The following table collects the band gap and mean nearest-neighbour distance for 17 crystals of four elements. Every entry comes from a calculation with vdW-DF3-opt2 in Quantum ESPRESSO 7.5.

| crystal | structure | band gap (eV) | mean nearest-neighbour distance (Å) |
|---|---|---|---|
| CdAg2SnTe4 | I-42m | 0.000 | 2.77 |
| Ti6TaCu4Mo | I4/mmm | 0.000 | 2.67 |
| Ga2In4Sb3As3 | P3m1 | 0.000 | 2.65 |
| In2CuAsTe2 | I-4m2 | 0.000 | 2.63 |
| AlGaBiP | P3m1 | 0.000 | 2.48 |
| ZnSiSbAs | I2_12_12_1 | 0.252 | 2.48 |
| CuGeAsTe | R3m | 0.000 | 2.45 |
| ZnAlAsSe | R3m | 1.224 | 2.44 |
| ZnSiSbP | I2_12_12_1 | 0.405 | 2.40 |
| Al3Ga2InP6 | P3m1 | 1.005 | 2.39 |
| Mg2GaAgS4 | I-42m | 1.988 | 2.37 |
| Ba3Zr2PbO9 | P-3m1 | 2.736 | 2.27 |
| Ba3Zr2TiO9 | P-3m1 | 2.540 | 2.21 |
| TiTaMoC3 | P3m1 | 0.000 | 2.18 |
| KAs4BrO6 | P6/mmm | 2.883 | 2.09 |
| AlBPN | P3m1 | 1.309 | 1.77 |
| PH13C16O2 | P-1 | 1.107 | 1.20 |

Reading down the mean nearest-neighbour distance column, CdAg2SnTe4 has the largest value at 2.77 Å, and PH13C16O2 has the smallest at 1.20 Å. Here the two properties run against each other: where the mean nearest-neighbour distance is larger, the band gap is usually smaller. Compare ZnAlAsSe and TiTaMoC3. ZnAlAsSe has the larger mean nearest-neighbour distance, 2.44 Å against 2.18 Å. But its band gap, 1.224 eV, is larger than the 0.000 eV of TiTaMoC3. A further exception is found with Ba3Zr2PbO9 and PH13C16O2. Of the two, Ba3Zr2PbO9 has the larger mean nearest-neighbour distance, 2.27 Å compared with 1.20 Å for PH13C16O2, but its band gap is larger, at 2.736 eV against 1.107 eV. Look at ZnSiSbP next to Mg2GaAgS4: a mean nearest-neighbour distance of 2.40 Å against 2.37 Å is hardly a difference, but a band gap of 0.405 eV against 1.988 eV clearly is.